We report the elastic constant C13, maximum zone-centre phonon frequency without LO shift and bulk modulus of 7 crystals that contain zirconium. All values were obtained from r2SCAN calculations performed with VASP 6.6.1.

| crystal | structure | C13 (GPa) | max. phonon at Γ, no LO shift (cm⁻¹) | bulk modulus (GPa) |
|---|---|---|---|---|
| ZrB2 | P6/mmm | 122 | 771.9 | 243.47 |
| ZrHfC2 | P4/mmm | 112 | 569.1 | 241.34 |
| ZrCrN2 | P4/mmm | 124 | 556.8 | 235.97 |
| Zr2CN | P4/mmm | 112 | 512.3 | 248.62 |
| ZrAl | P4/mmm | 82 | 285.2 | 109.31 |
| ZrSe | WC type | 91 | 235.0 | 125.99 |
| ZrSe | NiAs type | 88 | 218.6 | 124.33 |

Among the crystals considered, Zr2CN has the highest bulk modulus (248.62 GPa), while ZrAl has the lowest (109.31 GPa). In general, the bulk modulus is higher where the elastic constant C13 is higher, although the relation is not strict. This tendency is not without exceptions. Although ZrCrN2 has the higher elastic constant C13 (124 GPa against 112 GPa for Zr2CN), its bulk modulus of 235.97 GPa is lower than that of Zr2CN, 248.62 GPa.